Crystals that contain aluminium and their volumes per atom

The volumes per atom given below for 16 crystals that contain aluminium were obtained from PBE calculations performed with VASP. Unlike the other columns, the mean atomic mass is obtained from the formula alone and not from the calculations.

```
crystal       structure  mean atomic mass (u)  volume per atom (Å³)
Al6C3O2            R-3m                 20.90                  11.8
Ti2AlCuO6        P4/mmm                 28.23                  11.1
ScAl2Ga2N5           Cm                 30.84                   9.6
GaAlN2               Cm                 31.18                  11.2
AlAsN2             P3m1                 32.48                  14.6
Na2Al2SiAs         P4mm                 33.83                  21.8
Al2Ga3InN6           Pm                 38.50                  12.0
LaSc2AlN4         I-4m2                 38.98                  13.0
AlIn2N3              R3                 49.77                  14.1
LaAl4Co            Pmma                 50.96                  18.2
AlGaCo2          P4/mmm                 53.64                  11.8
PrYAl4            F-43m                 56.29                  20.9
Ti4AlMo2Sn         R-3m                 66.13                  16.6
Al3InSb4            R3m                 85.35                  31.7
Al2Ga3In3Sb8       P3m1                 98.85                  32.5
Hf8Al3Ga           P422                131.55                  20.2
```

The volume per atom ranges from 9.6 Å³ for ScAl2Ga2N5 to 32.5 Å³ for Al2Ga3In3Sb8. In most cases, a crystal whose volume per atom is larger also has a mean atomic mass that is higher.

A comparison of Na2Al2SiAs and AlGaCo2 runs against this tendency. Na2Al2SiAs has the larger volume per atom of the two (21.8 Å³ against 11.8 Å³), while its mean atomic mass (33.83 u) is lower than that of AlGaCo2 (53.64 u). The mean volume per atom is 22.6 Å³ for the 4 crystals that contain indium and 15.1 Å³ for those that do not.